Computed maximum shift of a host atom and outward shift of the neighbours across point defects in crystals that contain tungsten

Calculations with EAM in LAMMPS 22 Jul 2025 gave the maximum shift of a host atom and outward shift of the neighbours shown here. The set covers 10 point defects in crystals that contain tungsten.

\begin{tabular}{lrrrr}
\hline
crystal & crystal structure & defect & max. shift of a host atom (Å) & mean outward shift of neighbours (Å) \\
\hline
WMo & Cmme & W-on-Mo antisite, cell of 36 atoms & 0.005 & 0.00 \\
WMo3 & R-3m & Mo-on-W antisite, cell of 32 atoms & 0.005 & 0.00 \\
TaW6Mo & P2/m & Mo-on-Ta antisite, cell of 32 atoms & 0.020 & 0.00 \\
TaW3 & Fm-3m & W-on-Ta antisite, cell of 32 atoms & 0.025 & 0.00 \\
TaW2 & Fmmm & Ta-on-W antisite, cell of 36 atoms & 0.034 & 0.01 \\
ReW3 & Pm-3n & Re-on-W antisite, cell of 32 atoms & 0.043 & -0.01 \\
TiW & CsCl type & Ti-on-W antisite, cell of 32 atoms & 0.046 & -0.01 \\
W6Mo & C2/m & W vacancy (next to 1 Mo and 7 W), cell of 27 atoms & 0.075 & -0.05 \\
TaCoW2 & F-43m & W vacancy (next to 4 Co and 4 W), cell of 31 atoms & 0.129 & -0.07 \\
ZrW2 & I4\_1/amd & W vacancy, −2.4\% biaxial strain in the (001) plane, cell of 23 atoms & 0.163 & -0.12 \\
\hline
\end{tabular}

The outward shift of the neighbours is largest for the Ta-on-W antisite in TaW2 and smallest for the W vacancy in ZrW2. The two values are 0.01 Å and -0.12 Å. A larger maximum shift of a host atom usually goes with a smaller outward shift of the neighbours in this table. The Ta-on-W antisite in TaW2 goes against this. Its maximum shift of a host atom is larger than that of the W-on-Mo antisite in WMo (0.034 Å against 0.005 Å). Yet its outward shift of the neighbours is larger (0.01 Å against 0.00 Å).